Each row of the table is one of 8 crystals of space group P4/mmm that contain platinum, and the columns give the density, Fermi velocity and density of states near the Fermi level. These numbers were not measured but calculated, with LDA in GPAW 26.7.0.

```
crystal  density (g/cm³)  mean Fermi velocity (×10⁵ m/s)  DOS within 0.2 eV of the Fermi level (states/eV per atom)
PdPt               17.37                             3.4                                                      1.796
CuPt               16.61                             3.9                                                      0.973
VPt                15.17                             4.8                                                      0.670
AlPt               13.11                            10.3                                                      0.326
Hg2Pt              15.55                            10.3                                                      0.300
CdPt               15.83                            10.4                                                      0.261
Al2CuPt             9.71                            10.6                                                      0.241
ZnPt               15.99                            11.6                                                      0.209
```

There is a tendency in the table: where the Fermi velocity is higher, the density of states near the Fermi level is usually lower. It is a tendency, not a strict law, so some crystals may not follow it. The Fermi velocity spans a range from 3.4 ×10⁵ m/s for PdPt up to 11.6 ×10⁵ m/s for ZnPt. These are the lowest and highest values in the table.

Measured volumes are usually slightly larger than those from LDA, so the densities from LDA tend to be slightly too high.